# Outward shift of the neighbours, maximum atomic spin moment and gap between filled and empty levels of gallium vacancies in crystals that contain nitrogen

The table below lists the outward shift of the neighbours, maximum atomic spin moment and gap between filled and empty levels of 13 gallium vacancies in crystals that contain nitrogen, all calculated with PBE in VASP.

| crystal | crystal structure | defect | mean outward shift of neighbours (Å) | max. spin moment of an atom (μB) | gap between filled and empty levels (eV) |
|---|---|---|---|---|---|
| AlGa6InN8 | P-42m | Ga vacancy (site 1 of 3), cell of 31 atoms | 0.24 | 0.5 | 0.000 |
| ScAl2Ga3N6 | Cm | Ga vacancy (site 3 of 3), cell of 35 atoms | 0.23 | 0.5 | 0.068 |
| Al2GaN3 | Cm | Ga vacancy (site 2 of 2), cell of 35 atoms | 0.16 | 0.4 | 0.227 |
| AlGaIn2N4 | Pm | Ga vacancy, cell of 31 atoms | 0.35 | 0.4 | 0.043 |
| GaIn2N3 | P3m1 | Ga vacancy (site 1 of 2), cell of 35 atoms | 0.52 | 0.5 | 0.000 |
| Ga5InN6 | P3m1 | Ga vacancy (site 5 of 5), cell of 35 atoms | 0.27 | 0.5 | 0.000 |
| AlGa2In3N6 | Cm | Ga vacancy (site 1 of 2), cell of 35 atoms | 0.29 | 0.5 | 0.017 |
| Ga3AlN4 | Cm | Ga vacancy (site 3 of 6), cell of 31 atoms | 0.20 | 0.5 | 0.031 |
| AlGa2N3 | P6_3mc | Ga vacancy (site 2 of 2), cell of 35 atoms | 0.22 | 0.5 | 0.187 |
| Al2GaBN4 | Aem2 | Ga vacancy, cell of 31 atoms | 0.14 | 0.5 | 0.280 |
| GaAlN2 | Pmc2_1 | Ga vacancy, cell of 31 atoms | 0.18 | 0.4 | 0.358 |
| GaInN2 | P3m1 | Ga vacancy (site 2 of 2), cell of 31 atoms | 0.28 | 0.5 | 0.000 |
| AlGaInN3 | Pmm2 | Ga vacancy, cell of 23 atoms | 0.26 | 0.5 | 0.195 |

When we compare the outward shift of the neighbours with the gap between filled and empty levels, we see that a larger outward shift of the neighbours usually comes with a smaller gap between filled and empty levels. This does not hold for the Ga vacancy in AlGaIn2N4 and the Ga vacancy in AlGa6InN8, though: the outward shift of the neighbours of the Ga vacancy in AlGaIn2N4 is larger (0.35 Å compared with 0.24 Å), yet its gap between filled and empty levels is larger than that of the Ga vacancy in AlGa6InN8 (0.043 eV compared with 0.000 eV). We split the table into the 7 crystals that contain indium and the others. The mean gap between filled and empty levels is 0.036 eV for the first group and 0.192 eV for the second.